The table that follows gives calculated values of elastic constant C33 and mean nearest-neighbour distance for 14 crystals of space group P-6m2 that contain iron. All calculations were run in UPET 0.3.1 with PET-OMat-S.

```
crystal      C33 (GPa)  mean nearest-neighbour distance (Å)
TaFeN2             556                                2.169
Fe2GeSn            202                                2.527
Fe11Ni             364                                2.408
FeCo2Pd            275                                2.509
Fe3Pd              361                                2.437
NdFeCuSi3          291                                2.527
FePt9              296                                2.731
Cr3Fe3Pb2          208                                2.472
Cr3In2Fe3          219                                2.469
Fe6Si3GeSn2        193                                2.419
NbMnFe4            224                                2.466
FeNiIr2            460                                2.559
FeNi2              332                                2.493
MnFe2Co            428                                2.409
```

Ordering the crystals by mean nearest-neighbour distance does not bring any clear order into their values of elastic constant C33. A close match in mean nearest-neighbour distance does not guarantee a similar elastic constant C33. For Fe6Si3GeSn2 and MnFe2Co, the mean nearest-neighbour distance is 2.419 Å and 2.409 Å, whereas the elastic constant C33 is 193 GPa and 428 GPa. No crystal in the table exceeds TaFeN2 in elastic constant C33 (556 GPa), and none falls below Fe6Si3GeSn2 (193 GPa).